Crystals of two elements: effective electron mass and effective hole mass

This table covers 14 crystals of two elements. The columns give effective electron mass and effective hole mass, calculated with SCAN in VASP. Before these calculations, the structures had been relaxed with PBEsol. No calculation is needed for the mean atomic mass. The formula gives it.

| crystal | structure | mean atomic mass (u) | electron mass (mₑ) | hole mass (mₑ) |
|---|---|---|---|---|
| Al2O3 | C2/m | 20 | 0.4 | 3.889 |
| SiSn | R3m | 73 | 0.1 | 0.125 |
| CdTe | zinc blende | 120 | 0.1 | 0.181 |
| CdTe | wurtzite | 120 | 0.1 | 0.215 |
| Si5Ge3 | Cm | 45 | 0.3 | 0.181 |
| MnO | R-3m | 35 | 0.3 | 0.810 |
| CdSe | zinc blende | 96 | 0.1 | 0.213 |
| SiC | R3m | 20 | 0.5 | 0.590 |
| HfO2 | Pca2_1 | 70 | 2.0 | 1.926 |
| TiO2 | fluorite | 27 | 0.8 | 0.568 |
| Si5Sn3 | Cm | 62 | 0.2 | 0.140 |
| ZrO2 | fluorite | 41 | 0.8 | 0.706 |
| Si4Ge | R3m | 37 | 0.3 | 0.202 |
| BaI2 | Pnma | 130 | 0.5 | 0.882 |

Crystals with a larger effective electron mass mostly have a larger effective hole mass as well. Si5Ge3 does not follow this. Its effective electron mass is larger than that of CdTe (wurtzite), 0.3 mₑ against 0.1 mₑ. Yet its effective hole mass is smaller: 0.181 mₑ against 0.215 mₑ.

The crystals that contain oxygen number 5. Their effective hole mass is 1.580 mₑ on average, against 0.303 mₑ for the others. The effective hole mass is largest for Al2O3 (3.889 mₑ) and smallest for SiSn (0.125 mₑ).